Band gap and effective electron mass of crystals that contain sulfur

For 10 crystals that contain sulfur, we calculated the band gap and effective electron mass with WC, running Quantum ESPRESSO. Here is what came out. For the geometry, we relied on structures relaxed earlier with PBEsol.

| crystal | band gap (eV) | electron mass (mₑ) |
|---|---|---|
| RuSbS (P2_1/c) | 0.930 | 0.629 |
| CsInS2 (R-3m) | 1.898 | 0.204 |
| HgPb4SeS4 (Cm) | 0.415 | 0.213 |
| ZnCd2SeS2 (P3m1) | 0.538 | 0.089 |
| MgZn5S6 (P3m1) | 2.092 | 0.174 |
| Mg2ZnCdS4 (Pm) | 2.209 | 0.206 |
| Mg2ZnCdS2O2 (Pm) | 1.193 | 0.203 |
| Zn4TeSe2S (Pm) | 0.726 | 0.113 |
| BaHfS3 (P4mm) | 0.532 | 0.212 |
| Cd5HgSe3S3 (Cm) | 0.361 | 0.048 |

Put side by side, the effective electron mass and band gap values show no clear pattern. None of the other crystals reaches the effective electron mass of RuSbS, which is 0.629 mₑ, and none goes below that of Cd5HgSe3S3, which is 0.048 mₑ.